## Results for minimum direct gap and mean nearest-neighbour distance of sheets that contain scandium

The table lists the minimum direct gap and mean nearest-neighbour distance of 11 sheets that contain scandium, as calculated with r2SCAN in the unnamed code.

```
crystal     minimum direct gap (eV)  mean nearest-neighbour distance (Å)
Sc2SnTe4                      1.150                               2.9638
ScBiSb2Se6                    1.629                               2.7265
ScBiSb2Te6                    1.304                               2.9600
ScGeSbTe4                     0.195                               2.8934
Sc2TeSeS                      1.675                               2.6548
ScInSe3                       1.031                               2.6630
ScBiSb2S6                     1.839                               2.5628
Sc3AsTe5Se                    0.643                               2.7515
Sc6Te4Se4S                    1.397                               2.7390
Sc3BiTe5Se                    1.211                               2.8272
ScTeCl                        2.431                               2.4497
```

The minimum direct gap ranges from 0.195 eV for ScGeSbTe4 to 2.431 eV for ScTeCl. Crystals with a larger mean nearest-neighbour distance tend to have a smaller minimum direct gap. This tendency is not followed by ScBiSb2Te6 and ScInSe3. Although ScBiSb2Te6 has the larger mean nearest-neighbour distance (2.9600 Å, compared with 2.6630 Å for ScInSe3), its minimum direct gap of 1.304 eV is larger than the 1.031 eV of ScInSe3. A deviation of the same kind is observed for Sc2SnTe4 relative to ScGeSbTe4. The mean nearest-neighbour distance of Sc2SnTe4 is larger, at 2.9638 Å against 2.8934 Å, but a larger minimum direct gap is obtained for it (1.150 eV against 0.195 eV).